Mean nearest-neighbour distance and density of crystals that contain oxygen

This table holds calculated values for 8 crystals that contain oxygen. It gives their mean nearest-neighbour distance and density. PET-OMat-S in UPET 0.3.1 was used. The calculations do not give the mean atomic mass. The formula does.

```
crystal,mean nearest-neighbour distance (Å),density (g/cm³),mean atomic mass (u)
ZrHfO4 (Pmn2_1),2.10,7.2,56
Sm2VZnO6 (P4/mmm),2.06,7.2,51
SnO2 (P4_2/mnm),2.09,6.6,50
TaAsO5 (C2/c),1.77,5.5,48
CuRh2O4 (spinel),2.03,7.0,48
ScInCu2O4 (P-3m1),1.92,5.3,44
LaAlO3 (Imma),2.03,6.4,43
TiOF (R-3m),2.12,4.4,28
```

The density and the mean atomic mass tend to rise together. A higher density mostly goes with a higher mean atomic mass. One exception is CuRh2O4. It has a higher density than SnO2 (7.0 g/cm³ against 6.6 g/cm³), but a lower mean atomic mass (48 u against 50 u). SnO2 has heavier atoms, yet it is less dense than CuRh2O4. The reason is that its atoms take up more room. The volume per atom is 12.63 Å³ for SnO2 and 11.27 Å³ for CuRh2O4.